### Computed density of states near the Fermi level and change in volume per atom of selected silver-doped crystals that contain iridium

This table gives the density of states near the Fermi level and change in volume per atom of 10 silver-doped crystals that contain iridium, as obtained from r2SCAN calculations carried out in the unnamed code.

| crystal | crystal structure | defect | DOS within 0.4 eV of the Fermi level (states/eV per atom) | change in volume (%) |
|---|---|---|---|---|
| Ni2PtIrSi4 | Pm | Ag-doped, cell of 32 atoms | 0.27 | 2.00 |
| Al2Ir | P4/mmm | Ag-doped, cell of 24 atoms | 0.32 | 1.59 |
| Ti3IrSi4 | Pm | Ag-doped, cell of 32 atoms | 0.52 | 1.57 |
| LaIrSi3 | I4mm | Ag-doped, cell of 25 atoms | 0.31 | 1.34 |
| Al4CuIr | R-3m | Ag-doped, cell of 24 atoms | 0.36 | 1.32 |
| ThGaIr | P-62m | Ag-doped, cell of 27 atoms | 0.57 | 1.17 |
| Ir3Mo | P6_3/mmc | Ag-doped, cell of 24 atoms | 0.64 | 0.73 |
| VIr3 | I4/mmm | Ag-doped, cell of 32 atoms | 0.71 | 0.72 |
| Ir3W | P6_3/mmc | Ag-doped, cell of 24 atoms | 0.57 | 0.70 |
| PaIr3 | P4/mmm | Ag-doped, +2.4% biaxial strain in the (001) plane, cell of 32 atoms | 0.52 | -0.02 |

Of all entries, Ag-doped Ni2PtIrSi4 shows the largest change in volume per atom, at 2.00 %, while Ag-doped PaIr3 shows the smallest change in volume per atom, at -0.02 %. In most cases, a larger change in volume per atom goes together with a lower density of states near the Fermi level. Ag-doped Ir3Mo is an exception to this trend: its change in volume per atom is larger than that of Ag-doped PaIr3 (0.73 % against -0.02 %), yet its density of states near the Fermi level is higher (0.64 states/eV per atom against 0.52 states/eV per atom). The 3 crystals that contain silicon have a mean change in volume per atom of 1.64 %, compared with 0.89 % for the remaining crystals. Ag-doped Al2Ir and Ag-doped Ti3IrSi4 have nearly the same change in volume per atom (1.59 % and 1.57 %), but their density of states near the Fermi level differs clearly: 0.32 states/eV per atom for Ag-doped Al2Ir and 0.52 states/eV per atom for Ag-doped Ti3IrSi4.